Crystals that contain silicon: densities of states near the Fermi level

We use VASP 6.6.1 with PBEsol to calculate the densities of states near the Fermi level of 10 crystals that contain silicon. The table shows the results. The crystal structures come from an earlier relaxation with PBE. The column for mean atomic mass needs no calculation, since the formula alone determines it.

| crystal | DOS within 0.2 eV of the Fermi level (states/eV per atom) | mean atomic mass (u) |
|---|---|---|
| TiSiGe (Fdd2) | 0.373 | 49.53 |
| Nb2MoSi6 (Immm) | 0.300 | 50.03 |
| TiPtSi2 (Pmn2_1) | 0.437 | 74.78 |
| ZrSi (Cmcm) | 0.283 | 59.65 |
| Si2GeSnC2 (P3m1) | 0.134 | 45.26 |
| Ni3PtSi2Ge2 (Pm) | 0.310 | 71.57 |
| Si2SnPbC2 (Imm2) | 0.193 | 67.68 |
| HfTiSi2Ge2 (F222) | 0.360 | 71.30 |
| Mn2SiGe (P2_1) | 0.744 | 52.65 |
| NbWSi2Ge2 (Amm2) | 0.282 | 79.70 |

The density of states near the Fermi level does not follow the mean atomic mass in any clear way here. Mn2SiGe has the highest density of states near the Fermi level in the table (0.744 states/eV per atom), and Si2GeSnC2 has the lowest density of states near the Fermi level (0.134 states/eV per atom).